# Films that contain oxygen and their electron affinity and minimum direct gap

Below you'll find electron affinity and minimum direct gap for 8 films that contain oxygen. These are calculated values. I used SIESTA 5.4.2 with vdW-DF. The structures were relaxed with PBEsol before these calculations.

| crystal | crystal structure | film | electron affinity (eV) | minimum direct gap (eV) |
|---|---|---|---|---|
| AlGaO3(11-20) | R3c | 7.3 Å | 4.836 | 2.319 |
| ZnGeO3(11-20) | R-3 | 5.0 Å | 4.818 | 2.228 |
| AlInO3(11-20) | R3c | 5.2 Å | 4.796 | 1.714 |
| InGaZnO4(11-20) | R3m | 8.3 Å | 4.652 | 1.692 |
| Ta2O5(010) | Pmmn | 19.5 Å | 4.490 | 1.965 |
| YVPb2O6(010) | Amm2 | 12.4 Å | 4.013 | 2.182 |
| MgZn3O4(11-20) | P3m1 | 4.9 Å | 3.438 | 2.212 |
| MgSiO3(100) | C2/m | 18.5 Å | 3.143 | 4.839 |

Of all these crystals, MgSiO3(100) has the largest minimum direct gap and InGaZnO4(11-20) the smallest. The values are 4.839 eV and 1.692 eV. In this set, minimum direct gap and electron affinity look unrelated.